Results for point defects in crystals that contain titanium: density of states near the Fermi level and change in volume per atom

For 9 point defects in crystals that contain titanium, we calculated the density of states near the Fermi level and change in volume per atom with PBEsol, using GPAW 26.7.0. The results are collected in the table.

| crystal | crystal structure | defect | DOS within 0.4 eV of the Fermi level (states/eV per atom) | change in volume (%) |
|---|---|---|---|---|
| TiN | rock salt | 25% S | 0.55 | 14.69 |
| TiTa3C4 | C2/m | 25% S | 0.40 | 11.02 |
| Ti3GeC2 | P6_3/mmc | 25% Sn | 0.31 | 1.98 |
| Ti3VSi8 | C222 | Hf-doped, cell of 24 atoms | 0.31 | 1.94 |
| Ti4Si3Ge | Pmmm | 12.5% Nb | 0.61 | 0.92 |
| TiMo7 | Cmmm | 7.14% Nb | 0.58 | 0.88 |
| Ti2NbAl12Mo | Pmmm | Ga-doped, cell of 32 atoms | 0.30 | -0.03 |
| Ti3Cu | Cu3Au type | W-doped, cell of 32 atoms | 1.39 | -0.32 |
| Ti3Ga4Mo3 | Amm2 | 25% Si | 0.46 | -1.49 |

With 1.39 states/eV per atom, the density of states near the Fermi level of W-doped Ti3Cu is the highest in this table. The density of states near the Fermi level of Ga-doped Ti2NbAl12Mo, 0.30 states/eV per atom, is the lowest. The density of states near the Fermi level and the change in volume per atom vary here without any evident relation to each other.